## Volume per atom and formation energy of crystals of three elements

I calculated the volume per atom and formation energy of 14 crystals of three elements with PBEsol in GPAW, and the results are in the table below.

| crystal | structure | volume per atom (Å³) | formation energy (eV/atom) |
|---|---|---|---|
| MgHfH3 | Cmcm | 10.06 | -0.235 |
| Cd4GeS6 | Cc | 22.96 | -0.559 |
| B2SbN | P3m1 | 11.70 | 0.707 |
| CoRu2Si6 | Immm | 13.85 | -0.451 |
| TaAgO3 | R-3c | 12.00 | -1.995 |
| Ga3InC3 | P-6m2 | 14.33 | 0.718 |
| CuHg4As3 | P-6m2 | 22.13 | 0.228 |
| LaAl3Au | I4mm | 20.53 | -0.672 |
| GePb2Se3 | P3m1 | 25.85 | -0.418 |
| ZrTi3Si8 | C222 | 14.46 | -0.641 |
| HfTiO4 | P4/mmm | 9.96 | -3.146 |
| Ga3AlAs4 | Amm2 | 23.01 | -0.336 |
| GeSnPb6 | Amm2 | 29.39 | 0.100 |
| TaMoC2 | P-3m1 | 10.88 | -0.120 |

Of all the crystals here, Ga3InC3 has the highest formation energy (0.718 eV/atom), while HfTiO4 has the lowest (-3.146 eV/atom). The volume per atom does not follow the formation energy in any obvious pattern here.